### Calculated defect formation energy, maximum shift of a host atom and outward shift of the neighbours of germanium vacancies in crystals that contain germanium

Here you find 11 germanium vacancies in crystals that contain germanium with their defect formation energy, maximum shift of a host atom and outward shift of the neighbours, each calculated with MACE-MPA-0 in MACE 0.3.16.

```
crystal    crystal structure                                        defect  defect formation energy (eV)  max. shift of a host atom (Å)  mean outward shift of neighbours (Å)
GeH                        –           Ge vacancy, sheet, cell of 35 atoms                         1.043                            2.2                                 -2.00
Ge11C                   P3m1  Ge vacancy (site 11 of 11), cell of 35 atoms                         1.879                            0.4                                 -0.37
GeSn                wurtzite                  Ge vacancy, cell of 35 atoms                         0.998                            0.4                                 -0.37
LaAlGe                I4_1md                  Ge vacancy, cell of 29 atoms                         1.798                            0.3                                 -0.33
SiGe                      Cm    Ge vacancy (site 3 of 5), cell of 29 atoms                         2.541                            0.3                                 -0.26
Si2GeO6                   C2                  Ge vacancy, cell of 35 atoms                        12.407                            0.2                                 -0.09
Si3Ge3N8                 P-6                  Ge vacancy, cell of 41 atoms                         8.915                            0.2                                  0.00
IrGeP                 Pmn2_1                  Ge vacancy, cell of 23 atoms                         2.252                            0.1                                  0.02
MgZnGe2O6                 R3    Ge vacancy (site 1 of 2), cell of 39 atoms                         9.774                            0.3                                  0.24
GeC                     P3m1    Ge vacancy (site 4 of 5), cell of 29 atoms                         5.591                            0.3                                  0.25
Ge3C                    P3m1    Ge vacancy (next to 3 C), cell of 35 atoms                         2.092                            0.4                                  0.30
```

In general, a higher defect formation energy goes with a smaller maximum shift of a host atom in this table. Compare the Ge vacancy in MgZnGe2O6 and the Ge vacancy in IrGeP: the defect formation energy is 9.774 eV for the Ge vacancy in MgZnGe2O6 and 2.252 eV for the Ge vacancy in IrGeP, while the maximum shift of a host atom is 0.3 Å and 0.1 Å. So the Ge vacancy in MgZnGe2O6 has the higher defect formation energy but a larger maximum shift of a host atom.

Split the table into the 3 crystals that contain silicon and the rest. The mean defect formation energy is 7.954 eV in the first group and 3.178 eV in the second. The defect formation energy is highest for the Ge vacancy in Si2GeO6, at 12.407 eV, and lowest for the Ge vacancy in GeSn, at 0.998 eV.

We treat the defects as neutral and take the pure elements as the source and sink for added or removed atoms.